# Crystals that contain oxygen compared by mean nearest-neighbour distance and band gap

We calculated the mean nearest-neighbour distance and band gap of 12 crystals that contain oxygen with optB88-vdW, using SIESTA, and collected the results in the table below.

| crystal | structure | mean nearest-neighbour distance (Å) | band gap (eV) |
|---|---|---|---|
| RuO2 | rutile | 1.96 | 0.000 |
| BaSrLaRuO6 | R3 | 2.15 | 0.257 |
| SnO2 | CdI2 type | 2.14 | 1.224 |
| SrTi2PbO6 | P4/mmm | 2.13 | 1.861 |
| Ba2HfTiO6 | P4/mmm | 2.20 | 2.286 |
| CaO2 | I4/mmm | 1.84 | 2.587 |
| Mg5ZnO6 | P31m | 2.00 | 2.928 |
| LuScBr2O2 | P4mm | 2.45 | 3.320 |
| Sr2ZrHfO6 | C2/m | 2.18 | 3.700 |
| HfO2 | P2_1/c | 2.08 | 3.929 |
| Y2CN2O2 | P-3m1 | 1.82 | 3.966 |
| LuAlO3 | R32 | 2.02 | 4.009 |

The largest mean nearest-neighbour distance in the table belongs to LuScBr2O2 (2.45 Å), and the smallest to Y2CN2O2 (1.82 Å). Comparing the band gap with the mean nearest-neighbour distance across the table shows no clear pattern.